For 10 crystals of two elements, density and volume per atom were calculated with GPAW at the PW91 level, and the results are collected below. The column of mean atomic masses follows from each formula and needs no calculation.

| crystal | structure | density (g/cm³) | volume per atom (Å³) | mean atomic mass (u) |
|---|---|---|---|---|
| TiO2 | fluorite | 4.7 | 9.390 | 26.6 |
| SnO2 | fluorite | 7.4 | 11.208 | 50.2 |
| Al4C3 | R-3m | 2.9 | 11.682 | 20.6 |
| TiGa | P4/mmm | 6.2 | 15.762 | 58.8 |
| SiGe | I-4m2 | 4.8 | 17.401 | 50.4 |
| FeTe2 | Pnnm | 8.1 | 21.300 | 103.7 |
| SnP | rock salt | 5.7 | 21.810 | 74.8 |
| AlIn | R-3m | 5.3 | 22.253 | 70.9 |
| BaSe | rock salt | 4.9 | 36.949 | 108.2 |
| CsK3 | Fm-3m | 1.3 | 81.403 | 62.6 |

- In general, the mean atomic mass is higher where the volume per atom is larger, with some exceptions.
- Against this trend, CsK3 has a larger volume per atom than FeTe2 (81.403 Å³ and 21.300 Å³), but its mean atomic mass of 62.6 u is lower than the 103.7 u of FeTe2.
- Among these crystals, CsK3 has the largest volume per atom (81.403 Å³) and TiO2 the smallest (9.390 Å³).

Volumes from PW91 are usually slightly larger than measured ones, which makes the densities slightly too low.